# Crystals of space group Cmc2_1 that contain sulfur: minimum direct gaps

For 8 crystals of space group Cmc2_1 that contain sulfur, the table lists minimum direct gaps as calculated at the PBEsol level in Quantum ESPRESSO. The mean atomic mass is not a calculated result but follows directly from the formula.

| crystal | mean atomic mass (u) | minimum direct gap (eV) |
|---|---|---|
| Si2P2S | 30.04 | 1.335 |
| Rb2S3 | 53.42 | 1.318 |
| Zn3Se2S | 64.36 | 1.556 |
| Ba2YGaS5 | 65.95 | 1.557 |
| Ag5PS4 | 69.86 | 0.726 |
| Ag5AsS4 | 74.25 | 0.682 |
| Ag5SbS4 | 78.94 | 0.619 |
| Ag5BiS4 | 87.66 | 0.482 |

I see a general tendency for the mean atomic mass to decrease as the minimum direct gap increases. Ba2YGaS5 and Si2P2S go against this: Ba2YGaS5 has the larger minimum direct gap of the two (1.557 eV against 1.335 eV), yet its mean atomic mass is higher (65.95 u against 30.04 u). With minimum direct gap values of 1.335 eV and 1.318 eV, Si2P2S and Rb2S3 are almost equal in this respect, yet their mean atomic mass differs clearly: 30.04 u against 53.42 u.